The table collects the calculated surface energy and mean nearest-neighbour distance of 11 films with (10-11) faces, obtained with PBE as implemented in VASP 6.6.1.

| crystal | crystal structure | film | surface energy (J/m²) | mean nearest-neighbour distance (Å) |
|---|---|---|---|---|
| Re(10-11) | P6_3/mmc | 8.7 Å | 3.17 | 2.66 |
| AlCo(10-11) | R-3m | 7.0 Å | 1.25 | 2.42 |
| In2O3(10-11) | R-3c | 4.6 Å | 1.03 | 2.09 |
| Al3Cu2(10-11) | R-3m | 7.3 Å | 1.03 | 2.52 |
| AlAg(10-11) | R-3m | 10.2 Å | 0.79 | 2.71 |
| Ag2Au(10-11) | CdI2 type | 9.6 Å | 0.74 | 2.90 |
| Pt3Te4(10-11) | R-3m | 10.3 Å | 0.69 | 2.63 |
| LiNbO3(10-11) | R-3 | 8.7 Å | 0.64 | 1.89 |
| Te(10-11) | P3_121 | 5.3 Å | 0.44 | 2.73 |
| Al2S3(10-11) | R-3c | 5.0 Å | 0.39 | 2.25 |
| Bi(10-11) | R-3m | 11.3 Å | 0.27 | 3.12 |

When the crystals are compared by surface energy, no consistent pattern in the mean nearest-neighbour distance emerges.